# Table of longitudinal speed of sound and lattice parameter a for crystals of space group R3

For 12 crystals of space group R3, longitudinal speed of sound and lattice parameter a were calculated with rigid-ion Morse in LAMMPS and are tabulated below.

```
crystal	longitudinal speed of sound (km/s)	a (Å)
Zn4Si3GeO12	7.81	4.8954
ZrTiCoNiO6	6.84	5.2393
ZrTiCo2O6	6.66	5.2525
CaZn5O6	5.81	5.8382
Zr2CoNiO6	6.47	5.3679
BaTiFe2O6	6.63	5.3464
Zn4SiGe3O12	7.89	4.9445
LiAlSn2O6	6.80	5.1884
MgZnGe2O6	7.43	4.9478
Mg2ZrGeO6	7.51	5.1937
MgZn3Si2Sn2O12	6.55	5.0559
ZrMn2GeO6	7.67	5.3019
```

A larger lattice parameter a mostly goes with a lower longitudinal speed of sound. This does not hold for ZrMn2GeO6 and MgZn3Si2Sn2O12. Although ZrMn2GeO6 has the larger lattice parameter a (5.3019 Å against 5.0559 Å), its longitudinal speed of sound of 7.67 km/s is higher than the 6.55 km/s of MgZn3Si2Sn2O12. Of all entries, CaZn5O6 has the largest lattice parameter a, at 5.8382 Å, and Zn4Si3GeO12 the smallest, at 4.8954 Å.